# Calculated longitudinal speed of sound, band gap and Poisson's ratio for crystals that contain antimony

The table below lists the longitudinal speed of sound, band gap and Poisson's ratio of 15 crystals that contain antimony, which I calculated with PBEsol in the unnamed plane-wave code.

```
crystal              longitudinal speed of sound (km/s)  band gap (eV)  Poisson's ratio
GaIn5SbAs5 (P3m1)                                  3.97           0.00           0.2958
Ba2AlSbO6 (P4/mmm)                                 6.60           0.42           0.2147
MgSb2O6 (P4_2/mnm)                                 7.13           1.27           0.2657
Ga5InSb6 (P3m1)                                    3.93           0.00           0.2639
SbO2 (C2/c)                                        5.16           2.26           0.2213
Ga4Sb3As (P-43m)                                   4.22           0.00           0.2518
Al2GaSb2As (Cm)                                    4.72           0.75           0.2638
ScSb (rock salt)                                   4.64           0.00           0.2817
GaIn2Sb3 (I-4m2)                                   3.66           0.00           0.2832
BaSrSbCl (P4/mmm)                                  3.49           0.00           0.2615
Sr6Li2SbAsO12 (R-3)                                5.75           3.17           0.2736
Al4SbAs2P (R3m)                                    5.74           0.39           0.2708
Al2GaInSbAs3 (Cm)                                  4.69           0.52           0.2705
BiSb7 (R3m)                                        3.26           0.00           0.2529
NbGa2SbO8 (Cm)                                     6.84           2.47           0.3465
```

The longitudinal speed of sound and the Poisson's ratio do not appear to be related in any clear way here. Averaged over the 7 crystals that contain gallium, the Poisson's ratio is 0.2822. For the rest it is 0.2553. I get the highest Poisson's ratio for NbGa2SbO8, at 0.3465, and the lowest Poisson's ratio for Ba2AlSbO6, at 0.2147.